# Longitudinal speed of sound, density and volume per atom computed for crystals that contain carbon

Listed below are the longitudinal speed of sound, density and volume per atom of 9 crystals that contain carbon. All values were calculated with PET-OMAD-S using UPET.

```
crystal	longitudinal speed of sound (km/s)	density (g/cm³)	volume per atom (Å³)
HfTi3C2N2 (Pmm2)	8.0	7.6	10.20
WMoC2 (P-3m1)	7.5	12.2	10.32
TiTaC2 (R-3m)	6.9	10.1	10.42
HfWC2 (P4/mmm)	5.8	14.4	11.12
Nb4W2C3 (C2/m)	5.4	10.8	13.27
Ta4Nb2AsPC4 (Cm)	5.4	10.5	13.96
NbSnC2 (R3m)	5.8	6.5	14.99
KC (Immm)	4.1	1.7	25.46
Ge4Sn2Pb3C (Imm2)	3.3	7.1	27.35
```

A tendency is seen for the longitudinal speed of sound to be lower in crystals whose volume per atom is larger. This does not hold for NbSnC2 and Nb4W2C3. The volume per atom of NbSnC2 is larger, 14.99 Å³ against 13.27 Å³, while its longitudinal speed of sound is higher, 5.8 km/s against 5.4 km/s. The highest longitudinal speed of sound in the table is found for HfTi3C2N2 (8.0 km/s), the lowest for Ge4Sn2Pb3C (3.3 km/s).